Table of density of states near the Fermi level, lattice parameter b and lattice parameter c for crystals of space group Pmmn that contain carbon

Listed here are 8 crystals of space group Pmmn that contain carbon together with their density of states near the Fermi level, lattice parameter b and lattice parameter c, as calculated in VASP 6.6.1 at the PBEsol level.

| crystal | DOS within 0.2 eV of the Fermi level (states/eV per atom) | b (Å) | c (Å) |
|---|---|---|---|
| RuC2 | 0.5 | 4.3321 | 5.0232 |
| ZrTiC2 | 0.1 | 4.8156 | 5.6936 |
| Ti2CN | 0.3 | 4.2448 | 6.0222 |
| TiTaC2 | 0.3 | 4.3824 | 6.1747 |
| Nb2CN | 0.4 | 4.3969 | 6.2744 |
| HfTiC2 | 0.1 | 4.4763 | 6.2963 |
| ScTaC2 | 0.1 | 4.4915 | 6.4169 |
| Hf2CN | 0.2 | 4.5409 | 6.4468 |

In terms of lattice parameter b, ZrTiC2 comes top with 4.8156 Å and Ti2CN bottom with 4.2448 Å. There is a broad tendency for the density of states near the Fermi level to fall as the lattice parameter b rises, with some exceptions. The tendency does not hold for Hf2CN and HfTiC2. Although Hf2CN has a larger lattice parameter b (4.5409 Å, against 4.4763 Å for HfTiC2), its density of states near the Fermi level of 0.2 states/eV per atom is higher than the 0.1 states/eV per atom of HfTiC2.